The table below covers 6 films with (001) faces that contain germanium. For each one it gives the minimum direct gap, ionisation energy and surface energy relative to the bulk and H2 as I computed them with PBEsol in GPAW 26.7.0.

```
crystal      crystal structure              film  minimum direct gap (eV)  ionisation energy (eV)  surface energy against bulk and H2 (J/m²)
SiGe2(001)                C2/c  16.2 Å, H-capped                    0.702                   4.443                                       0.24
GeSn(001)                 Pmma   6.2 Å, H-capped                    0.666                   4.917                                       0.76
Ge3Sn(001)                C2/m  14.3 Å, H-capped                    0.221                   4.381                                       0.61
SiGeSn(001)               C2/m  10.6 Å, H-capped                    0.843                   4.652                                       0.57
Ge(001)                diamond  15.6 Å, H-capped                    0.699                   4.490                                       0.60
SiGe(001)                 C2/m  13.4 Å, H-capped                    1.054                   4.668                                       0.38
```

- Of all the entries, SiGe(001) comes out with the largest minimum direct gap (1.054 eV), while the smallest minimum direct gap belongs to Ge3Sn(001) (0.221 eV).
- In general, the surface energy relative to the bulk and H2 goes down as the minimum direct gap goes up. Where the minimum direct gap is larger, the surface energy relative to the bulk and H2 tends to be lower.
- It doesn't hold for every pair. For GeSn(001) I get a minimum direct gap of 0.666 eV and a surface energy relative to the bulk and H2 of 0.76 J/m², for Ge3Sn(001) a minimum direct gap of 0.221 eV and a surface energy relative to the bulk and H2 of 0.61 J/m², so GeSn(001) has the larger minimum direct gap but its surface energy relative to the bulk and H2 is higher.
- The mean minimum direct gap is 0.866 eV among the 3 crystals that contain silicon, against 0.529 eV among those that don't.